Calculated band gaps of crystals with the wurtzite structure

Calculations with r2SCAN0, run in VASP, provide the band gaps of the 10 crystals with the wurtzite structure listed below. The crystal structures used in these calculations had previously been relaxed with PBE. The mean atomic mass given in the table is derived from the composition rather than from the calculations.

| crystal | mean atomic mass (u) | band gap (eV) |
|---|---|---|
| CuF | 41 | 2.522 |
| CuI | 95 | 3.613 |
| InP | 73 | 2.233 |
| BP | 21 | 2.620 |
| CuBr | 72 | 3.120 |
| CuCl | 49 | 3.327 |
| AlN | 20 | 6.562 |
| GaN | 42 | 3.941 |
| GaP | 50 | 3.036 |
| AlP | 29 | 3.594 |

The band gap ranges from 2.233 eV for InP to 6.562 eV for AlN. In these data the band gap shows no consistent dependence on the mean atomic mass. The sequence BP 2.620 eV, AlP 3.594 eV, GaP 3.036 eV, InP 2.233 eV shows no steady trend in the band gap down the group.